Computed volume per atom, bulk modulus and density across crystals of two elements

Below are 11 crystals of two elements with their volume per atom, bulk modulus and density, as calculated in MACE with MACE-MPA-0+D3(BJ).

| crystal | structure | volume per atom (Å³) | bulk modulus (GPa) | density (g/cm³) |
|---|---|---|---|---|
| CdTe | P3_221 | 30.65 | 48.3 | 6.5 |
| AlSb | wurtzite | 28.92 | 59.1 | 4.3 |
| AgCl | wurtzite | 26.74 | 35.7 | 4.4 |
| Sc2Se3 | R-3m | 23.02 | 33.6 | 4.7 |
| ZnSe | zinc blende | 22.83 | 65.2 | 5.2 |
| WSe2 | R3m | 20.38 | 63.6 | 9.3 |
| CdO | P4_2/mnm | 17.42 | 84.4 | 6.1 |
| SrO | rock salt | 17.10 | 91.9 | 5.0 |
| SiO2 | R32 | 16.10 | 63.0 | 2.1 |
| InN | wurtzite | 15.81 | 120.4 | 6.8 |
| TiO2 | P4_2/mnm | 10.48 | 208.2 | 4.2 |

On the whole, the bulk modulus and the volume per atom move in opposite directions: a higher bulk modulus tends to come with a smaller volume per atom. CdTe and Sc2Se3 go the other way. Although the bulk modulus of CdTe (48.3 GPa) is higher than that of Sc2Se3 (33.6 GPa), the volume per atom of CdTe (30.65 Å³) is larger than that of Sc2Se3 (23.02 Å³). Of all crystals in the table, TiO2 has the highest bulk modulus (208.2 GPa) and Sc2Se3 the lowest bulk modulus (33.6 GPa). Looking at the 4 crystals that contain oxygen, their bulk modulus averages 111.9 GPa. The other crystals average 60.8 GPa.